**Results for point defects in crystals that contain strontium: maximum shift of a host atom and defect formation energy**

This table contains maximum shift of a host atom and defect formation energy of 9 point defects in crystals that contain strontium. The values come from PET-OMat-S calculations run in UPET 0.3.1.

| crystal | crystal structure | defect | max. shift of a host atom (Å) | defect formation energy (eV) |
|---|---|---|---|---|
| SrLaGaO4 | Imm2 | Sr vacancy, −1.5% biaxial strain in the (100) plane, cell of 34 atoms | 0.295 | 7.55 |
| SrPt3P | P4/nmm | Ar interstitial, cell of 31 atoms | 0.641 | 4.47 |
| SrHfNi2Sb2 | R3m | Ni-on-Hf antisite, cell of 24 atoms | 0.717 | 2.62 |
| SrAl2 | cubic Laves | Al interstitial, cell of 25 atoms | 0.667 | 1.56 |
| SrAuSi3 | I4mm | Si vacancy (5-fold site), +0.75% biaxial strain in the (001) plane, cell of 24 atoms | 0.386 | 1.21 |
| BaSrAl8 | C2/m | Al vacancy (site 1 of 3), cell of 29 atoms | 0.100 | 1.04 |
| SrSnP | P4/nmm | P vacancy, cell of 23 atoms | 0.255 | 1.02 |
| SrGa2Se4 | Cccm | Ar interstitial, cell of 29 atoms | 0.098 | 0.86 |
| Sr3Mg3N4 | P2/m | H interstitial, cell of 31 atoms | 1.030 | -0.75 |

The H interstitial in Sr3Mg3N4 has the largest maximum shift of a host atom, at 1.030 Å. The Ar interstitial in SrGa2Se4 has the smallest, at 0.098 Å. No clear relation between defect formation energy and maximum shift of a host atom is seen in this table.